### Computed minimum direct gaps of crystals that contain niobium

Using VASP at the G0W0@PBEsol level, we obtain the minimum direct gaps of 11 crystals that contain niobium, listed in the table. The crystal structures stem from an earlier relaxation with PBE. The formula fixes the mean atomic mass, so this column is not a calculated result.

```
crystal    structure  minimum direct gap (eV)  mean atomic mass (u)
NbAlO4          Cmmm                      3.0                 30.65
Li2TaNbO6       Amm2                      5.7                 38.37
Li2TaNbO6       P4/m                      3.5                 38.37
K2NbSbO6       Fm-3m                      3.6                 38.89
NbNO          I4_1md                      2.3                 40.97
Li2NbBiO6         R3                      2.6                 41.18
K2TaNbO6        P4mm                      3.7                 44.80
Li2TaNbS6         R3                      1.6                 48.01
Na3NbSe4       I-43m                      2.4                 59.72
LaNbPb2O6       C2/m                      2.5                 74.22
NbTlC2        P6_3mc                      0.6                 80.33
```

Sorting by mean atomic mass, we find that the minimum direct gap mostly falls as the mean atomic mass rises. A case that does not fit is the comparison of K2TaNbO6 (mean atomic mass 44.80 u, minimum direct gap 3.7 eV) with NbAlO4 (mean atomic mass 30.65 u, minimum direct gap 3.0 eV), where the higher mean atomic mass is accompanied by a larger minimum direct gap. Li2TaNbO6 (Amm2) and K2NbSbO6 have nearly the same mean atomic mass (38.37 u and 38.89 u), but clearly different values of the minimum direct gap (5.7 eV and 3.6 eV). Li2TaNbO6 (Amm2) gives the largest minimum direct gap, 5.7 eV. At the other end, NbTlC2 gives 0.6 eV.